**Values of ionisation energy and surface energy calculated for films that contain bromine**

The table lists the calculated ionisation energy and surface energy of 11 films that contain bromine. All values were obtained with PBE in GPAW.

| crystal | crystal structure | film | ionisation energy (eV) | surface energy (J/m²) |
|---|---|---|---|---|
| Na2BrF(110) | P4/mmm | 11.2 Å | 6.519 | -0.07 |
| Ag2IBr(100) | P4/nmm | 8.6 Å | 5.729 | -0.05 |
| Hg2PBr(11-20) | R3m | 8.7 Å | 5.410 | 0.03 |
| Cd3Br4F2(100) | I4/mmm | 8.1 Å | 7.224 | 0.06 |
| CsGeBr2Cl(010) | Cm | 4.0 Å | 5.939 | 0.08 |
| KBrO3(11-20) | R3m | 6.0 Å | 6.760 | 0.12 |
| BaBrCl(100) | P4/nmm | 9.9 Å | 6.745 | 0.13 |
| GaCuAsBr(11-20) | R3m | 4.1 Å | 5.273 | 0.25 |
| PbSbBrO2(100) | I4mm | 7.9 Å | 5.519 | 0.27 |
| K5Br2Cl3(100) | C2/m | 19.9 Å | 6.293 | 0.29 |
| SrBiBrO2(100) | Cmcm | 5.9 Å | 6.215 | 0.64 |

When the crystals are compared by surface energy, no consistent trend in the ionisation energy is observed. The highest surface energy in the table is found for SrBiBrO2(100), at 0.64 J/m², and the lowest for Na2BrF(110), at -0.07 J/m².